**Table of Grüneisen parameter, elastic constant C33, lattice parameter a and minimum optical phonon frequency for crystals of space group P4/mmm that contain oxygen**

Here we look at 6 crystals of space group P4/mmm that contain oxygen. The table shows their Grüneisen parameter, elastic constant C33, lattice parameter a and minimum optical phonon frequency. We calculated these values with PBEsol, using VASP.

| crystal | Grüneisen parameter at 300 K | C33 (GPa) | a (Å) | min. optical phonon at Γ (cm⁻¹) |
|---|---|---|---|---|
| SrAuO2 | 2.255 | 131.20 | 4.20 | 47.2 |
| LuBi2ClO4 | 1.428 | 94.81 | 3.82 | 57.4 |
| LuBi2BrO4 | 1.383 | 85.91 | 3.84 | 58.6 |
| LuBi2IO4 | 1.381 | 87.53 | 3.87 | 58.6 |
| SrAgO2 | 1.872 | 138.84 | 4.17 | 94.2 |
| SrCuO2 | 1.663 | 174.44 | 3.89 | 147.1 |

A pattern appears when we sort by lattice parameter a. As the lattice parameter a becomes larger, the Grüneisen parameter mostly becomes larger. Some crystals may break the pattern. Here is one exception. The lattice parameter a of LuBi2IO4 is 3.87 Å, and that of LuBi2ClO4 is 3.82 Å. So LuBi2IO4 has the larger lattice parameter a. But the Grüneisen parameter of LuBi2IO4 is smaller: 1.381, compared with 1.428 for LuBi2ClO4.

Follow the Grüneisen parameter along LuBi2ClO4 1.428, LuBi2BrO4 1.383, LuBi2IO4 1.381. It decreases each time the changing element moves one row down its group. The Grüneisen parameter is largest for SrAuO2. Its value is 2.255. The Grüneisen parameter is smallest for LuBi2IO4. Its value is 1.381.